### Data brief on crystals that contain sulfur: band gaps

For 12 crystals that contain sulfur, I give the band gaps below. These are calculated values, obtained with HSE06 as implemented in VASP 6.6.1. I used structures that had already been relaxed with PBE. The mean atomic mass is not a calculated result. It follows directly from the formula. These calculations do not show whether every one of these crystals can be made, and some exist only on paper.

| crystal | band gap (eV) | mean atomic mass (u) |
|---|---|---|
| Cd2SnSeS2 (P3m1) | 0.0 | 81.10 |
| HgPbTeS (P3m1) | 0.6 | 141.86 |
| Cd6Te2SeS3 (P31m) | 1.2 | 92.07 |
| ZnCd3Se2S2 (Pm) | 1.6 | 78.08 |
| Cu3TeS3Cl (R3m) | 1.7 | 56.23 |
| TiPbSO2 (P4mm) | 1.9 | 63.83 |
| Y2CdS4 (spinel) | 2.1 | 59.78 |
| ZrSO (half-Heusler) | 2.2 | 46.43 |
| Mg3TeSeS (P3m1) | 2.3 | 51.92 |
| Mg4Se3S (Pm-3m) | 2.8 | 45.77 |
| NaCuH2S2 (Pccm) | 3.0 | 25.45 |
| CsAlSO (Imma) | 4.1 | 51.99 |

Of all entries, CsAlSO shows the largest band gap, 4.1 eV. At the other end is Cd2SnSeS2, with 0.0 eV. Crystals with a larger band gap mostly have a lower mean atomic mass, though not in every case. CsAlSO and ZrSO do not fit the tendency. With 4.1 eV against 2.2 eV, CsAlSO has the larger band gap, while its mean atomic mass of 51.99 u is higher than the 46.43 u of ZrSO.